Crystals of two elements: formation energy and mean nearest-neighbour distance

Calculations with VASP at the r2SCAN level have now been completed for 8 crystals of two elements, and the table gives their formation energy and mean nearest-neighbour distance.

```json
[
  {"crystal": "HfGe (NiAs type)", "formation energy (eV/atom)": -0.5864, "mean nearest-neighbour distance (Å)": 2.75},
  {"crystal": "TiPd (CsCl type)", "formation energy (eV/atom)": -0.4657, "mean nearest-neighbour distance (Å)": 2.73},
  {"crystal": "CaCd2 (P6/mmm)", "formation energy (eV/atom)": -0.3662, "mean nearest-neighbour distance (Å)": 3.04},
  {"crystal": "TaC (P6_3mc)", "formation energy (eV/atom)": -0.2299, "mean nearest-neighbour distance (Å)": 2.08},
  {"crystal": "CaC2 (C2/m)", "formation energy (eV/atom)": -0.2168, "mean nearest-neighbour distance (Å)": 1.69},
  {"crystal": "MgPb3 (Cu3Au type)", "formation energy (eV/atom)": -0.0086, "mean nearest-neighbour distance (Å)": 3.44},
  {"crystal": "Ag2Hg (P6/mmm)", "formation energy (eV/atom)": 0.1060, "mean nearest-neighbour distance (Å)": 2.80},
  {"crystal": "Ga4C (P-43m)", "formation energy (eV/atom)": 0.5294, "mean nearest-neighbour distance (Å)": 2.04}
]
```

Here, formation energy seems unrelated to mean nearest-neighbour distance. The mean nearest-neighbour distance of TaC (2.08 Å) is close to that of Ga4C (2.04 Å), but the formation energy is not: −0.2299 eV/atom compared with 0.5294 eV/atom. Among these crystals, Ga4C has the highest formation energy (0.5294 eV/atom) and HfGe the lowest (−0.5864 eV/atom).